Using GPAW with PBEsol, the Young's modulus, transverse speed of sound, longitudinal speed of sound and mean nearest-neighbour distance were calculated for 7 crystals of the NiAs type, and the results are gathered in the table.

```
crystal  Young's modulus (GPa)  transverse speed of sound (km/s)  longitudinal speed of sound (km/s)  mean nearest-neighbour distance (Å)
ScTe                     93.03                               2.5                               4.515                                 2.90
HfC                     350.51                               3.4                               5.849                                 2.36
NiSe                     83.96                               2.0                               4.803                                 2.46
ZrSe                    203.76                               3.3                               5.724                                 2.72
NiSb                    148.73                               2.5                               4.802                                 2.56
PbS                      68.86                               1.9                               3.485                                 2.97
MnSe                     84.71                               2.3                               3.982                                 2.60
```

Broadly, crystals with a higher longitudinal speed of sound tend to have a smaller mean nearest-neighbour distance. Still, there are departures from the trend, such as ZrSe and NiSb. Here ZrSe has the higher longitudinal speed of sound, at 5.724 km/s against 4.802 km/s, while its mean nearest-neighbour distance is larger, at 2.72 Å against 2.56 Å. At one end of the range sits PbS, with a mean nearest-neighbour distance of 2.97 Å. At the other end is HfC, with 2.36 Å.